UPET calculations at the PET-OMat-S level provide the mean nearest-neighbour distance and surface energy listed here for 13 films that contain phosphorus.

| crystal | crystal structure | film | mean nearest-neighbour distance (Å) | surface energy (J/m²) |
|---|---|---|---|---|
| BP(10-10) | wurtzite | 11.0 Å | 1.928 | 1.6 |
| InBAsP(11-20) | P3m1 | 3.7 Å | 2.082 | 0.2 |
| V2PC(11-20) | P6_3/mmc | 6.1 Å | 2.096 | 2.3 |
| Li3PS4(100) | I-42m | 5.6 Å | 2.148 | 0.4 |
| MnNiP(010) | Pnma | 6.9 Å | 2.259 | 1.7 |
| Al2Ga3P5(010) | Cm | 7.7 Å | 2.354 | 0.8 |
| SrCo2P2(101) | I4/mmm | 10.6 Å | 2.356 | 1.1 |
| AlGa2P3(100) | C2 | 11.6 Å | 2.361 | 0.8 |
| Ga3AsP2(010) | Imm2 | 5.9 Å | 2.387 | 0.8 |
| GaInP2(11-20) | P3m1 | 8.0 Å | 2.407 | 0.5 |
| AlIn2P3(11-20) | P3m1 | 8.1 Å | 2.451 | 0.6 |
| AlIn2AsP2(010) | Imm2 | 12.4 Å | 2.460 | 0.6 |
| NbP(110) | I4_1md | 12.9 Å | 2.507 | 2.1 |

- Of all entries, V2PC(11-20) has the highest surface energy, at 2.3 J/m², and InBAsP(11-20) the lowest, at 0.2 J/m².
- For this set of crystals, mean nearest-neighbour distance and surface energy vary without any clear connection.
- With almost equal mean nearest-neighbour distance (2.082 Å for InBAsP(11-20), 2.096 Å for V2PC(11-20)), the two still differ clearly in surface energy: 0.2 J/m² and 2.3 J/m².
- Of the crystals in the table, 4 contain indium. Their mean surface energy is 0.5 J/m², while the remaining ones average 1.3 J/m².